Each of the 8 crystals with the spinel structure below appears with its net spin moment per atom, lattice parameter a and formation energy. The values come from calculations with PBEsol in GPAW 26.7.0.

```
crystal   net moment per atom (μB)   a (Å)  formation energy (eV/atom)
In2NiS4                       0.20  10.372                     −0.4495
ZnNi2O4                       0.29   8.160                     −1.0166
FeCo2O4                       0.57   8.059                     −1.0999
V2CuSe4                       0.43  10.282                     −0.5584
Cr2CuSe4                      0.74  10.229                     −0.4547
In2FeO4                       0.59   8.957                     −1.3557
V2HgS4                        0.56  10.244                     −0.6983
ZnCr2Se4                      0.86  10.413                     −0.5473
```

At the top of the range in net spin moment per atom stands ZnCr2Se4 with 0.86 μB. At the bottom stands In2NiS4 with 0.20 μB. The net spin moment per atom varies from crystal to crystal without any evident link to the formation energy.

With almost equal formation energy (−0.4495 eV/atom for In2NiS4, −0.4547 eV/atom for Cr2CuSe4), the two crystals still reach quite different values of net spin moment per atom, 0.20 μB and 0.74 μB. A mean net spin moment per atom of 0.68 μB characterizes the 3 crystals that contain selenium, while the remaining crystals average 0.44 μB.